This table lists the mean nearest-neighbour distance, formation energy and density of 11 crystals that contain hafnium, calculated with r2SCAN in VASP 6.6.1. Mean atomic masses are included for reference. They follow from the formula of each crystal.

| crystal | structure | mean atomic mass (u) | mean nearest-neighbour distance (Å) | formation energy (eV/atom) | density (g/cm³) |
|---|---|---|---|---|---|
| HfSi2SnO8 | I-4 | 40.1 | 1.728 | -2.88 | 6.87 |
| ZrHfTi2N4 | Cmme | 52.7 | 2.176 | -1.95 | 8.14 |
| Hf2Ti6C5 | R-3m | 54.2 | 2.139 | -0.89 | 6.93 |
| HfTi3Si4 | P2_1/m | 54.3 | 2.497 | -0.80 | 5.88 |
| BaHf2PbO6 | P4/mmm | 79.8 | 2.242 | -3.29 | 9.32 |
| HfTaNbC3 | P3m1 | 81.4 | 2.249 | -0.90 | 11.68 |
| Hf3NiSi4 | Pm | 88.3 | 2.465 | -0.57 | 9.09 |
| Hf3SnC2 | P-3m1 | 113.0 | 2.065 | 0.08 | 10.27 |
| HfWN | P31m | 125.4 | 2.134 | -0.87 | 15.50 |
| HfZnBi | P4/mmm | 151.0 | 3.044 | 0.06 | 11.00 |
| HfTe | WC type | 153.0 | 2.893 | -0.77 | 10.88 |

Crystals with a higher mean atomic mass tend to have a higher formation energy as well, although the relation is not strict. HfTe and Hf3SnC2 run against the tendency: with a mean atomic mass of 153.0 u against 113.0 u, HfTe has the higher mean atomic mass, whereas its formation energy, -0.77 eV/atom against 0.08 eV/atom, is lower. BaHf2PbO6 and ZrHfTi2N4 also do not follow the tendency. The mean atomic mass of BaHf2PbO6 is 79.8 u and that of ZrHfTi2N4 is 52.7 u, so BaHf2PbO6 has the higher mean atomic mass. Its formation energy, however, is -3.29 eV/atom, which is lower than the -1.95 eV/atom of ZrHfTi2N4. Of the crystals listed, Hf3SnC2 has the highest formation energy (0.08 eV/atom) and BaHf2PbO6 the lowest (-3.29 eV/atom).